This report covers 7 crystals that contain indium. Their minimum direct gaps were obtained from PBE calculations carried out in Elk and are given in the following table. The geometries were not relaxed in the present calculations. They had been relaxed earlier with PBE+D3(BJ). Unlike the other columns, the mean atomic mass was not calculated but derived from the formula.

```
crystal	minimum direct gap (eV)	mean atomic mass (u)
In2S3 (R-3m)	0.98	65
GaIn3Se2S2 (P3m1)	0.57	80
GaInSe2 (R3m)	0.33	86
InSe (P-6m2)	0.28	97
InSe (R3m)	0.25	97
InTe (P-6m2)	0.21	121
InTe (R3m)	0.19	121
```

Where the mean atomic mass is higher, the minimum direct gap is usually smaller.